## Distance to the site's neighbours and change in volume per atom for a set of point defects in crystals that contain selenium

This table holds 18 point defects in crystals that contain selenium. Each row gives the distance to the site's neighbours and change in volume per atom, calculated with r2SCAN+D3(BJ) in VASP.

```
crystal	crystal structure	defect	mean distance to neighbours (Å)	change in volume (%)
ZrSnSe4	P-3m1	In-doped, cell of 24 atoms	2.7398	-0.10
Sn3Se4S2	P-3m1	25% P	2.4959	-1.29
Pt3Se5S	R3	5% Bi	2.7180	-0.02
In8Se7S	Pm	12.5% Cd	2.6487	-0.26
InSe	P6_3/mmc	Hg-doped, cell of 32 atoms	2.7076	-0.84
NbMoTeSe3	P3m1	As-doped, cell of 24 atoms	2.5417	-0.84
W2Te2SeS	P3m1	As-doped, cell of 24 atoms	2.5486	0.03
GaInSe2	P-6m2	25% Pb	2.9451	-0.65
W2TeSeS2	P3m1	Nb-doped, cell of 24 atoms	2.5889	0.72
TaMoSe2S2	P-6m2	Nb-doped, cell of 24 atoms	2.4681	0.02
Pt3TeSe5	P3m1	5% P	2.4189	-0.74
ZrSe2	CdI2 type	Lu-doped, cell of 27 atoms	2.7633	-0.24
TaMoSe3S	P3m1	As-doped, cell of 24 atoms	2.5516	0.82
GaInTeSe	R3m	14.3% Pb	2.9791	1.87
Sb2Se3	Pnma	8.33% As	2.7032	-0.72
CdPSe3	R-3	25% S	2.3569	-0.01
TaWSe2S2	P-6m2	Bi-doped, cell of 24 atoms	2.9163	1.50
BiSbSe3	Pnma	12.5% Sn	3.0455	-0.35
```

- The distance to the site's neighbours of BiSbSe3 with 12.5% Sn is 3.0455 Å. This is the largest value here. The smallest value belongs to CdPSe3 with 25% S, at 2.3569 Å.
- Compare the change in volume per atom with the distance to the site's neighbours. No clear trend links them in this set.
- The mean distance to the site's neighbours is 2.8201 Å for the 4 crystals that contain indium and 2.6326 Å for all others.